Bulk modulus and density of crystals that contain iron

The workflow computed bulk modulus and density for 9 crystals that contain iron. It used PET-OMat-S as the method and UPET as the program. The results are collected in the following table.

```
crystal     structure  bulk modulus (GPa)  density (g/cm³)
V12FeCoNi2       Fm-3               190.3              6.9
FeNiSi           Cmcm               185.2              7.2
Al2FeCo3        P-3m1               181.1              6.9
Fe2CoNi          R-3m               166.5              8.5
FeCo2Ni          P4mm               165.0              8.7
Mn2Fe3           Immm               151.0              8.2
Fe7Ni            C2/m               141.9              8.1
Fe4Co2AgAu       Pmmm               115.2             10.1
MnFeNi2          Imm2                59.2              8.6
```

The data show an inverse tendency. A higher bulk modulus generally comes with a lower density. The tendency does not hold for every pair. For Fe2CoNi, the bulk modulus is higher than for Fe7Ni (166.5 GPa and 141.9 GPa), but the density is higher (8.5 g/cm³ and 8.1 g/cm³).